**Computed formation energy, density and volume per atom for crystals that contain indium**

We calculate formation energy, density and volume per atom for 8 crystals that contain indium with PET-MAD-S 1.6+D3(BJ), running UPET 0.3.1, and list the results below. The mean atomic mass follows from the formula of each crystal and is no output of the calculations.

```
crystal	structure	formation energy (eV/atom)	density (g/cm³)	volume per atom (Å³)	mean atomic mass (u)
Ga3InN4	P3m1	-0.5250	6.426	12.3	47.5
GaInS2	Pm	-0.7899	4.365	23.6	62.2
In5As2P3	R3m	-0.3582	5.141	26.4	81.7
ScInPN	R3m	-0.8586	4.392	19.4	51.2
AlGa6InAs4P4	P1	-0.4759	4.674	21.8	61.5
In3SbAsP	Cm	-0.2882	5.461	29.0	95.4
GaInAs2	Cm	-0.3868	5.522	25.1	83.6
Sc5Al2InN8	Cmm2	-1.7432	4.928	10.6	31.6
```

- The volume per atom and the mean atomic mass tend to rise together here: a larger volume per atom usually comes with a higher mean atomic mass.
- Not every pair follows the pattern. For In5As2P3 and GaInAs2, the volumes per atom are 26.4 Å³ and 25.1 Å³, so In5As2P3 has the larger volume per atom, yet the mean atomic masses are 81.7 u and 83.6 u, and the mean atomic mass of In5As2P3 is the lower one.
- For the volume per atom, In3SbAsP leads the table with 29.0 Å³, and Sc5Al2InN8 comes last with 10.6 Å³.
- Mean volume per atom: 14.1 Å³ for the 3 crystals that contain nitrogen, 25.2 Å³ for all others.